Table of band gap and formation energy for crystals that contain bromine

The table lists the band gap and formation energy of 8 crystals that contain bromine, calculated with PBE in Quantum ESPRESSO 7.5. With PBE, calculated band gaps typically fall short of the measured ones.

| crystal | band gap (eV) | formation energy (eV/atom) |
|---|---|---|
| MgCuPBr (Pmm2) | 0.0 | -0.44 |
| MoTeBr2N2 (P-6m2) | 0.0 | 0.30 |
| Cs2InBiBr6 (Fm-3m) | 0.9 | -1.30 |
| CaMgAsBr (Pmm2) | 1.0 | -1.07 |
| Cs2Au2Br5F (Fmm2) | 1.0 | -1.13 |
| K4H3Br (Pm-3m) | 3.2 | -0.55 |
| K2BrCl (P4mm) | 4.0 | -1.84 |
| K6BrCl5 (P2/m) | 4.7 | -1.97 |

The formation energy and the band gap tend to move in opposite directions across the table. Compare K4H3Br and Cs2InBiBr6: the band gap is larger for K4H3Br (3.2 eV as opposed to 0.9 eV), yet the formation energy of K4H3Br is higher, at -0.55 eV/atom against -1.30 eV/atom.